# Calculated surface energy, ionisation energy, electron affinity and minimum direct gap for films that contain aluminium

We calculated the surface energy, ionisation energy, electron affinity and minimum direct gap of 17 films that contain aluminium with HSE06, using VASP 6.6.1. The results are summarized in the table.

| crystal | crystal structure | film | surface energy (J/m²) | ionisation energy (eV) | electron affinity (eV) | minimum direct gap (eV) |
|---|---|---|---|---|---|---|
| AlBPN(11-20) | P3m1 | 7.9 Å | 1.4 | 5.634 | 3.04 | 2.6 |
| AlWO4(110) | C2/m | 4.8 Å | 1.4 | 5.716 | 3.52 | 2.2 |
| AlBN2(11-20) | R3m | 7.1 Å | 1.4 | 5.574 | 2.23 | 3.6 |
| NbAlO4(010) | P2_12_12 | 9.9 Å | 1.2 | 7.648 | 3.68 | 4.0 |
| Al2BAs3(010) | Imm2 | 22.8 Å | 1.0 | 5.042 | 3.75 | 1.5 |
| AlInP2(110) | I-42d | 6.0 Å | 0.9 | 5.955 | 4.55 | 1.4 |
| Li3AlGa2O6(010) | Cm | 9.2 Å | 0.8 | 7.053 | 3.49 | 3.6 |
| Al4GaAsP4(010) | Cm | 3.9 Å | 0.7 | 6.377 | 3.49 | 3.0 |
| ZnAlPS(11-20) | R3m | 13.4 Å | 0.7 | 6.349 | 3.72 | 2.9 |
| ZnAl4As4Se(11-20) | R3m | 8.0 Å | 0.7 | 5.904 | 3.93 | 2.1 |
| Al2Ga3SbP4(11-20) | R3m | 7.9 Å | 0.7 | 5.502 | 3.95 | 1.9 |
| Al2AsP(100) | Pmn2_1 | 3.9 Å | 0.7 | 6.345 | 3.47 | 3.0 |
| AlGa2As2P(010) | Imm2 | 11.9 Å | 0.7 | 5.631 | 4.01 | 2.2 |
| Al3Ga3Sb2As3P(010) | Cm | 18.4 Å | 0.6 | 5.318 | 3.98 | 1.7 |
| GaAlSb2(110) | I-42d | 17.4 Å | 0.6 | 5.015 | 3.84 | 1.5 |
| AlCdAsSe(11-20) | R3m | 8.2 Å | 0.5 | 6.084 | 3.65 | 2.5 |
| SrAlGaSe4(100) | P4/nbm | 7.7 Å | 0.2 | 6.783 | 3.32 | 3.5 |

Crystals with a larger electron affinity tend to have a smaller minimum direct gap. Compare NbAlO4(010) with AlBPN(11-20): the electron affinity is 3.68 eV for NbAlO4(010) and 3.04 eV for AlBPN(11-20), so NbAlO4(010) has the larger electron affinity. Its minimum direct gap, however, is larger, 4.0 eV against 2.6 eV. The electron affinity of NbAlO4(010), 3.68 eV, is close to the 3.65 eV of AlCdAsSe(11-20). Their values of the minimum direct gap are well apart, 4.0 eV and 2.5 eV.